## Summary of lattice parameter a and lattice parameter b for crystals of space group Fddd that contain selenium

This table holds calculated lattice parameter a and lattice parameter b for 9 crystals of space group Fddd that contain selenium, obtained with PBEsol in VASP.

| crystal | a (Å) | b (Å) |
|---|---|---|
| Cs2NbCuSe4 | 5.7266 | 14.47 |
| Ag2SeO4 | 5.7330 | 11.29 |
| K2VAgSe4 | 5.8761 | 13.18 |
| Na2SeO4 | 6.1201 | 10.17 |
| K2Pd3Se4 | 6.3020 | 10.94 |
| Rb2Pd3Se4 | 6.3463 | 11.08 |
| Cs2Pd3Se4 | 6.4062 | 11.19 |
| Na2Pd3Se4 | 6.5442 | 10.15 |
| AgAuSe | 8.8840 | 10.35 |

The lattice parameter a ranged from 5.7266 Å for Cs2NbCuSe4 to 8.8840 Å for AgAuSe. Where the lattice parameter b was larger, the lattice parameter a was usually smaller. A counterexample was Cs2Pd3Se4 compared with Na2SeO4. Its lattice parameter b of 11.19 Å exceeded the 10.17 Å of Na2SeO4, but its lattice parameter a of 6.4062 Å was larger than the 6.1201 Å of Na2SeO4.